The following table gives calculated values of surface energy, work function and density of states near the Fermi level for 15 films that contain tungsten. All calculations used PBEsol and were run in CP2K.

| crystal | crystal structure | film | surface energy (J/m²) | work function (eV) | DOS within 0.2 eV of the Fermi level (states/eV per atom) |
|---|---|---|---|---|---|
| AlWN2(11-20) | P3m1 | 8.9 Å | 1.5 | 3.70 | 0.283 |
| W2Mo5(001) | C2/m | 5.2 Å | 3.7 | 3.98 | 1.124 |
| RuWO4(010) | Cmmm | 6.8 Å | 1.2 | 5.67 | 0.542 |
| NbWMoSi6(100) | Fmm2 | 9.1 Å | 2.4 | 4.34 | 0.553 |
| TaW3(110) | Fm-3m | 9.0 Å | 3.5 | 4.81 | 0.722 |
| TaWN2(010) | Cm | 4.5 Å | 1.7 | 3.85 | 0.301 |
| TaW2Mo(010) | Cmm2 | 9.0 Å | 3.3 | 4.95 | 0.681 |
| NbW2(10-10) | P-3m1 | 3.9 Å | 3.6 | 4.47 | 1.034 |
| WMoSi4(100) | Cmmm | 4.5 Å | 2.5 | 4.45 | 0.711 |
| TaW(010) | Cmme | 9.2 Å | 3.1 | 5.13 | 0.771 |
| WMo2(110) | I4/mmm | 6.6 Å | 3.4 | 4.77 | 0.971 |
| Ti2WGe6(001) | C222 | 6.7 Å | 1.6 | 3.98 | 0.924 |
| W2Si3Ge(010) | Amm2 | 9.1 Å | 2.4 | 4.63 | 0.499 |
| Re2W5(110) | C2/m | 8.6 Å | 3.8 | 4.83 | 0.868 |
| NbW2Mo2(010) | Fmmm | 9.0 Å | 3.2 | 4.72 | 0.761 |

At one end of the density of states near the Fermi level range stands W2Mo5(001) with 1.124 states/eV per atom. At the other end stands AlWN2(11-20) with 0.283 states/eV per atom. As a rule, though not without exception, a crystal with a higher surface energy also has a higher density of states near the Fermi level. The trend does not hold for every pair. TaW2Mo(010) has the higher surface energy (3.3 J/m² against 1.6 J/m²), yet its density of states near the Fermi level is lower than that of Ti2WGe6(001) (0.681 states/eV per atom against 0.924 states/eV per atom).